# Exercise: comparing mean nearest-neighbour distance and maximum atomic spin moment across crystals of space group P2_1/c

The table below lists the mean nearest-neighbour distance and maximum atomic spin moment of 21 crystals of space group P2_1/c, all calculated with PBE in VASP.

```
crystal     mean nearest-neighbour distance (Å)  max. spin moment of an atom (μB)
K2Mn2O3                                  2.2196                              4.34
TaFeO4                                   1.9961                              3.83
NaMnF4                                   1.9364                              3.69
VMnO4                                    1.8947                              3.05
MnSe2O6                                  1.7640                              2.72
TaMoO4                                   2.0272                              2.36
NbMoO4                                   2.0456                              2.14
CrSe2O6                                  1.7624                              1.99
LiLa2RuO6                                2.0716                              1.91
VWO4                                     1.9683                              1.83
Ca2VSbO6                                 2.0820                              1.49
Li3CuF6                                  1.9362                              1.06
VO2                                      1.9360                              1.05
VTeO4                                    1.8663                              1.00
TiVO4                                    1.9250                              0.94
TaRuO4                                   2.0267                              0.76
CuF2                                     1.9533                              0.73
NbRuO4                                   2.0328                              0.71
Na2CuSi2O6                               1.7794                              0.60
Na2CuGe2O6                               1.8706                              0.58
TiNbO4                                   2.0331                              0.43
```

The maximum atomic spin moment ranges from 0.43 μB for TiNbO4 up to 4.34 μB for K2Mn2O3. Comparing maximum atomic spin moment with mean nearest-neighbour distance, we find no clear relation between the two in this table. If we pick out the 4 crystals that contain manganese, their mean maximum atomic spin moment is 3.45 μB, compared with 1.38 μB for the remaining ones.